Calculated mean nearest-neighbour distance and shear modulus of crystals that contain silver

For 7 crystals that contain silver, the mean nearest-neighbour distance and shear modulus were calculated with PBEsol. The calculations were run in VASP 6.6.1, and the results are collected in the table. The mean atomic mass column is obtained from the formula alone, not from the calculations.

| crystal | structure | mean nearest-neighbour distance (Å) | shear modulus (GPa) | mean atomic mass (u) |
|---|---|---|---|---|
| TaAg2Pt2 | Cm | 2.732 | 81 | 157.37 |
| InTlAg2I4 | I422 | 3.004 | 9 | 130.32 |
| AgAu2N | P4/mmm | 2.111 | 26 | 128.95 |
| AgI | zinc blende | 2.792 | 6 | 117.39 |
| AgI | wurtzite | 2.791 | 6 | 117.39 |
| InCuAg2 | P3m1 | 2.739 | 25 | 98.53 |
| Cs2YAgF6 | Fm-3m | 2.400 | 12 | 57.66 |

The 3 crystals that contain iodine have a mean shear modulus of 7 GPa, the others one of 36 GPa. In general, the mean nearest-neighbour distance is smaller where the shear modulus is higher. An exception is found for InTlAg2I4 and AgI (wurtzite): the shear modulus of InTlAg2I4 is higher (9 GPa against 6 GPa), yet its mean nearest-neighbour distance is larger (3.004 Å against 2.791 Å).